# Calculated mean nearest-neighbour distance and surface energy of films with (110) faces

For 10 films with (110) faces, we calculated the mean nearest-neighbour distance and surface energy with PET-OMAD-S, using UPET, and the results are collected in the table below.

```
crystal        crystal structure    film  mean nearest-neighbour distance (Å)  surface energy (J/m²)
MgO(110)             zinc blende   8.0 Å                                1.931                  1.442
LiZnN(110)          half-Heusler  10.3 Å                                2.049                  1.122
BSb(110)             zinc blende   3.7 Å                                2.184                  1.072
Al3Cu2Ag(110)               P2/m   7.1 Å                                2.435                  0.982
Zr2CuOs(110)              P4/mmm   9.2 Å                                2.700                  1.662
NbSb2(110)                  C2/m   6.7 Å                                2.830                  1.147
YAu(110)               CsCl type   5.1 Å                                2.865                  0.906
Mg2Sn(110)          antifluorite  11.9 Å                                2.888                  0.655
ScBi(110)              rock salt   6.3 Å                                2.918                  1.050
BaCl2(110)              fluorite   7.7 Å                                3.069                  0.284
```

In general, the mean nearest-neighbour distance is smaller where the surface energy is higher, although the trend is not strict. Compare Zr2CuOs(110) with LiZnN(110). The surface energy is higher for Zr2CuOs(110) (1.662 J/m² against 1.122 J/m²), but the mean nearest-neighbour distance of Zr2CuOs(110) is larger (2.700 Å against 2.049 Å).